**Log entry: formation energy, density and volume per atom of crystals that contain silver**

For 8 crystals that contain silver we now have formation energy, density and volume per atom, calculated at the r2SCAN level in the unnamed plane-wave code. They are all in the table.

| crystal | structure | formation energy (eV/atom) | density (g/cm³) | volume per atom (Å³) |
|---|---|---|---|---|
| Ba2SrCaAg4Bi4 | C2/m | -0.73 | 7.475 | 30.9 |
| ZnCuAgSnSe4 | I-4 | -0.44 | 5.650 | 24.7 |
| BaMgAgGe2 | I-4m2 | -0.48 | 5.829 | 23.6 |
| CuAg3O2 | R-3m | -0.26 | 7.005 | 16.6 |
| Al5Ag | Pmmm | 0.02 | 4.141 | 16.2 |
| AlCu2Ag | P-6m2 | 0.22 | 6.784 | 16.0 |
| Cu4AgSn | C2 | 0.09 | 9.396 | 14.2 |
| CoNi3Cu8Ag4 | P3m1 | 0.19 | 9.483 | 12.9 |

- The volume per atom runs from 12.9 Å³ for CoNi3Cu8Ag4 up to 30.9 Å³ for Ba2SrCaAg4Bi4.
- On the whole, crystals with a larger volume per atom have a lower formation energy, though not every pair follows this.
- Not every pair follows it. For ZnCuAgSnSe4 the volume per atom is 24.7 Å³ and for BaMgAgGe2 it is 23.6 Å³, but the formation energy of ZnCuAgSnSe4 (-0.44 eV/atom) is higher than that of BaMgAgGe2 (-0.48 eV/atom).
- Mean volume per atom: 16.9 Å³ for the 5 crystals that contain copper, 23.6 Å³ for all others.